**Table of bulk modulus and Young's modulus for crystals that contain cobalt**

We calculated the bulk modulus and Young's modulus of 16 crystals that contain cobalt with PET-OMAD-S in UPET. The table collects the results. Mean atomic masses are obtained from the formulas alone and are not results of the calculations.

| crystal | structure | bulk modulus (GPa) | Young's modulus (GPa) | mean atomic mass (u) |
|---|---|---|---|---|
| ZrCoBi | half-Heusler | 123 | 167.91 | 119.7 |
| Al3CoIr2 | P-3m1 | 212 | 259.01 | 87.4 |
| Al2CoOs | P4/mmm | 209 | 299.77 | 75.8 |
| CoHgPd2O4 | C2/m | 134 | 117.72 | 67.0 |
| CoGe | P2_13 | 174 | 213.95 | 65.8 |
| Co2PtSnO4 | C2/m | 207 | 240.04 | 62.0 |
| Al4Co3Os | Im-3m | 195 | 306.19 | 59.4 |
| AlGaCo2 | Heusler | 182 | 229.29 | 53.6 |
| Al3CoNiRu | P4mm | 178 | 244.39 | 49.9 |
| Co3PdSi4 | R3 | 214 | 236.89 | 49.4 |
| LiCo2Ge | Heusler | 165 | 247.59 | 49.4 |
| ScZrCo4Si4 | Cmmm | 173 | 252.06 | 48.4 |
| VCoSi | half-Heusler | 196 | 261.43 | 46.0 |
| ScCo2Si2 | I4/mmm | 162 | 237.44 | 43.8 |
| Na2Co4CuAgO8 | P-1 | 131 | 124.44 | 36.3 |
| NaCoO2 | R-3m | 152 | 214.33 | 28.5 |

In the table, the highest bulk modulus belongs to Co3PdSi4 (214 GPa) and the lowest bulk modulus to ZrCoBi (123 GPa). A higher Young's modulus mostly goes with a higher bulk modulus. Against this tendency, Al4Co3Os has a higher Young's modulus than Co3PdSi4 (306.19 GPa and 236.89 GPa) and still a lower bulk modulus (195 GPa and 214 GPa). A pair with similar Young's modulus but clearly different bulk modulus is Co3PdSi4 (236.89 GPa, 214 GPa) and ScCo2Si2 (237.44 GPa, 162 GPa).